This table holds calculated substitution energy and change in volume per atom for 11 point defects in crystals that contain iridium. The method is r2SCAN, and the program is the unnamed code.

| crystal | crystal structure | defect | substitution energy (eV) | change in volume (%) |
|---|---|---|---|---|
| ThIr | Cmcm | Cd-doped, cell of 24 atoms | 2.1 | 2.0 |
| Ga3In5Ir4 | P-43m | Sn-doped, cell of 24 atoms | 0.1 | 1.3 |
| VIr3 | Cu3Au type | Nb-doped, cell of 32 atoms | -0.4 | 1.0 |
| NbIr | P4/mmm | Hf-doped, cell of 32 atoms | -0.6 | 0.6 |
| IrGe4 | P3_121 | Pt-doped, cell of 30 atoms | 0.1 | 0.4 |
| NiPtIr2Si4 | Pm | Al-doped, cell of 32 atoms | -0.1 | 0.4 |
| Ir3W | P6_3/mmc | Pt-doped, cell of 24 atoms | 0.4 | 0.3 |
| Zr2PtIr3Si4 | P-4m2 | Hf-doped, cell of 30 atoms | 0.5 | -0.2 |
| TiIrO4 | Cmmm | Rh-doped, cell of 24 atoms | -0.3 | -0.3 |
| Sc4Ir7Si6 | Im-3m | Mg-doped, cell of 34 atoms | 1.8 | -0.3 |
| Ir3Mo | P6_3/mmc | Cu-doped, cell of 24 atoms | 1.1 | -0.5 |

The substitution energy is highest for Cd-doped ThIr, at 2.1 eV, and lowest for Hf-doped NbIr, at -0.6 eV. Change in volume per atom and substitution energy are not clearly related in these data.

All defects are neutral, with energies referring to atoms exchanged with the pure elements.